Using Quantum ESPRESSO with PBEsol, the band gap, electron affinity and ionisation energy were calculated for 13 films that contain oxygen, and the results are collected in the table below.

| crystal | crystal structure | film | band gap (eV) | electron affinity (eV) | ionisation energy (eV) |
|---|---|---|---|---|---|
| HfO2(001) | P2_1/c | 10.3 Å | 3.788 | 3.33 | 7.1 |
| GeSnO4(001) | P2_1/c | 7.6 Å | 1.025 | 6.24 | 7.3 |
| MgO(110) | rock salt | 14.9 Å | 2.187 | 2.50 | 4.7 |
| LiNbO3(11-20) | R-3 | 5.2 Å | 3.691 | 3.46 | 7.1 |
| NbVO5(010) | Cm | 5.6 Å | 1.800 | 4.78 | 6.6 |
| La3YO6(010) | Cm | 5.8 Å | 2.578 | 1.30 | 3.9 |
| SnSiO4(010) | Pc | 5.3 Å | 2.732 | 5.54 | 8.3 |
| MgGeO3(0001) | R-3 | 9.2 Å | 3.845 | 2.01 | 5.9 |
| Al2CO(11-20) | P-6m2 | 3.5 Å | 2.187 | 3.35 | 5.5 |
| TiO2(010) | Pbcn | 5.5 Å | 2.787 | 4.61 | 7.4 |
| SnO2(100) | – | 12 Å, O at the surface | 1.483 | 6.59 | 8.1 |
| SiO2(001) | P4_32_12 | 9.1 Å | 3.204 | 4.67 | 7.9 |
| ZrTiO4(001) | P2/c | 10.2 Å | 2.327 | 3.83 | 6.2 |

On the whole, the ionisation energy tends to be higher where the electron affinity is larger. ZrTiO4(001) and HfO2(001) go against this tendency. ZrTiO4(001) has the larger electron affinity of the two (3.83 eV against 3.33 eV), but its ionisation energy (6.2 eV) is lower than that of HfO2(001) (7.1 eV). Likewise, GeSnO4(001) does not follow the pattern when it is compared with SiO2(001). With 6.24 eV for GeSnO4(001) and 4.67 eV for SiO2(001), GeSnO4(001) has the larger electron affinity, but its ionisation energy is lower (7.3 eV against 7.9 eV).